## Data set: density of states near the Fermi level, volume per atom, density and formation energy of crystals of four elements

This data set contains 9 crystals of four elements. For each, VASP 6.6.1 with PBEsol provides the calculated density of states near the Fermi level, volume per atom, density and formation energy.

| crystal | structure | DOS within 0.2 eV of the Fermi level (states/eV per atom) | volume per atom (Å³) | density (g/cm³) | formation energy (eV/atom) |
|---|---|---|---|---|---|
| Mn6ZnAlC2 | P4/mmm | 0.814 | 10.8 | 6.871 | -0.152 |
| BaNiTeS | Pmm2 | 0.591 | 24.7 | 5.982 | -1.032 |
| Nb2PNO | P2/m | 0.519 | 17.3 | 4.733 | -1.081 |
| CoNi2PtB4 | Pm | 0.507 | 8.5 | 10.110 | -0.241 |
| Sr2CrSnO6 | Fm-3m | 0.431 | 12.2 | 6.034 | -2.374 |
| CaFePb2O4 | Pmmm | 0.267 | 15.3 | 7.796 | -1.325 |
| LiYZn4Ge4 | P4mm | 0.204 | 18.2 | 5.909 | -0.229 |
| CuAgB2C2 | P-3m1 | 0.172 | 9.6 | 6.239 | 0.303 |
| Cd2Hg2SO3 | P4/mmm | 0.152 | 15.5 | 9.481 | -0.495 |

A larger volume per atom generally goes with a lower density in this table. Cd2Hg2SO3 breaks the pattern relative to CuAgB2C2. Its volume per atom is larger (15.5 Å³ against 9.6 Å³), while its density is higher (9.481 g/cm³ against 6.239 g/cm³). The larger volume per atom of Cd2Hg2SO3 would lower its density, but its atoms average 88 u, while those of CuAgB2C2 average 36 u. That difference in mass makes Cd2Hg2SO3 the denser crystal. At 24.7 Å³, the volume per atom of BaNiTeS is the largest in the table. CoNi2PtB4 sits at the other end with 8.5 Å³.